Table of formation energy and volume per atom for crystals that contain manganese

For this report I calculated the formation energy and volume per atom of 12 crystals that contain manganese with SevenNet-0, using SevenNet 0.13.0, and the results are collected in the table.

```
crystal,structure,formation energy (eV/atom),volume per atom (Å³)
Mn2Fe4CoNi,Pmmm,-0.010,11.71
MnAl4,Im-3m,-0.181,17.68
MnRh,CsCl type,-0.198,14.07
TaNbMn4,F-43m,-0.227,13.29
ZrHfMn4,P6_3mc,-0.238,14.29
MnAs,NiAs type,-0.243,15.67
ZrHf3Mn8,P3m1,-0.256,14.21
BaMnCoGe2,Fdd2,-0.293,20.85
MnZnTe2,R3m,-0.300,30.86
MnFe2NiB4,Pm,-0.380,8.05
MnCo3B4,Pm,-0.431,7.86
YMnSi,P4/nmm,-0.605,18.40
```

I could not find any clear relation between the volume per atom and the formation energy in this table. The volume per atom ranges from 7.86 Å³ for MnCo3B4 to 30.86 Å³ for MnZnTe2.